Listed below are 13 crystals of four elements, each with its longitudinal speed of sound, Young's modulus, Poisson's ratio and transverse speed of sound as calculated with PET-MAD-S 1.6 in UPET 0.3.1.

| crystal | structure | longitudinal speed of sound (km/s) | Young's modulus (GPa) | Poisson's ratio | transverse speed of sound (km/s) |
|---|---|---|---|---|---|
| Y2Sc2InN5 | Immm | 7.59 | 296 | 0.210 | 4.60 |
| Zr2TiMoN4 | P2/m | 7.58 | 326 | 0.280 | 4.19 |
| Zr2W3MoN6 | Cm | 6.48 | 398 | 0.266 | 3.66 |
| Ti3NbSi2Ge2 | Pm | 6.13 | 181 | 0.251 | 3.53 |
| Ir2RuWO8 | Cmm2 | 6.04 | 263 | 0.316 | 3.13 |
| Ti2PdPtSi4 | Pm | 5.25 | 111 | 0.369 | 2.39 |
| Ti2PtIrSi4 | Pm | 4.91 | 118 | 0.366 | 2.26 |
| Sn2Pb2SeS3 | P4/mmm | 3.73 | 70 | 0.285 | 2.04 |
| GaIn3Cd2S8 | C2 | 3.67 | 42 | 0.300 | 1.96 |
| Ba2Ag2BiAs | P-6m2 | 3.29 | 64 | 0.239 | 1.93 |
| GaInTeS2 | Cc | 3.22 | 39 | 0.230 | 1.91 |
| Rb2CdI2Cl2 | I4/mmm | 2.62 | 20 | 0.309 | 1.38 |
| Cs3Bi2AsF18 | P-3 | 2.21 | 17 | 0.294 | 1.19 |

The Poisson's ratio ranges from 0.210 for Y2Sc2InN5 to 0.369 for Ti2PdPtSi4. Within this set, knowing the Poisson's ratio gives no clear indication of the transverse speed of sound.